The table below lists 9 antimony-doped crystals with their distance to the site's neighbours, change in volume per atom and density of states near the Fermi level. All values were calculated with PBEsol in the unnamed plane-wave code.

```
crystal     crystal structure                      defect  mean distance to neighbours (Å)  change in volume (%)  DOS within 0.4 eV of the Fermi level (states/eV per atom)
ScInSe2                   R3m  Sb-doped, cell of 52 atoms                           2.9561                 0.415                                                       0.12
Y5Si3                P6_3/mcm  Sb-doped, cell of 32 atoms                           3.2322                 0.919                                                       0.69
Sn4TeSe2S5                 Cm  Sb-doped, cell of 24 atoms                           2.9927                 1.542                                                       0.23
Si3Ge3Sn2                  Cm  Sb-doped, cell of 32 atoms                           2.7221                 1.698                                                       0.13
YSi2                 I4_1/amd  Sb-doped, cell of 54 atoms                           2.6235                 1.738                                                       0.41
InP                 rock salt  Sb-doped, cell of 32 atoms                           2.8982                 2.355                                                       0.51
Co2NiSi6                P-3m1  Sb-doped, cell of 36 atoms                           2.4172                 2.400                                                       0.22
Si2GeSnC2                Imm2  Sb-doped, cell of 30 atoms                           2.1156                 3.622                                                       0.25
CoPtO2                   R-3m  Sb-doped, cell of 28 atoms                           2.0312                 5.246                                                       0.45
```

The change in volume per atom ranges from 0.415 % for Sb-doped ScInSe2 up to 5.246 % for Sb-doped CoPtO2. Crystals with a larger change in volume per atom tend to have a smaller distance to the site's neighbours, though not in every case. The tendency does not hold for Sb-doped Y5Si3 and Sb-doped ScInSe2. The change in volume per atom of Sb-doped Y5Si3 is 0.919 % and that of Sb-doped ScInSe2 is 0.415 %, but the distance to the site's neighbours of Sb-doped Y5Si3 (3.2322 Å) is larger than that of Sb-doped ScInSe2 (2.9561 Å).